# Band gap, ionisation energy and electron affinity of sheets that contain selenium

The band gap, ionisation energy and electron affinity given here for 14 sheets that contain selenium are results of rSCAN calculations run in GPAW. Structure relaxation had been done separately with PBE+D3(BJ).

| crystal | form | band gap (eV) | ionisation energy (eV) | electron affinity (eV) |
|---|---|---|---|---|
| ZrHf3Se4S4 | 2 layers | 0.8 | 6.1 | 5.30 |
| InSe | 3 layers | 1.1 | 5.8 | 4.67 |
| ZrTeSe | 3 layers | 0.5 | 5.8 | 5.34 |
| Cu2WSe2S2 | 2 layers | 1.4 | 5.7 | 4.27 |
| Bi2Se3 | single layer | 1.2 | 6.2 | 4.99 |
| Sb2Te2Se | single layer | 0.9 | 5.1 | 4.19 |
| WSe2 | 2 layers | 1.4 | 5.2 | 3.78 |
| BiSbTeSe2 | 2 layers | 0.7 | 5.5 | 4.73 |
| ZrSeS | 4 layers | 0.8 | 6.1 | 5.33 |
| HfSe2 | single layer | 1.2 | 6.7 | 5.53 |
| ZrHfSe4 | 2 layers | 0.6 | 5.8 | 5.23 |
| PtSnSe4 | single layer | 1.0 | 5.8 | 4.80 |
| MoSe2 | 2 layers | 1.2 | 5.3 | 4.10 |
| MoSeS | 2 layers | 1.3 | 6.1 | 4.74 |

Crystals with a larger electron affinity tend to have a higher ionisation energy. ZrTeSe has a larger electron affinity than Bi2Se3, 5.34 eV against 4.99 eV. Its ionisation energy is nevertheless lower, 5.8 eV against 6.2 eV. For the 3 crystals that contain hafnium, the mean ionisation energy is 6.2 eV, against 5.7 eV for the rest. The ionisation energy ranges from 5.1 eV for Sb2Te2Se to 6.7 eV for HfSe2.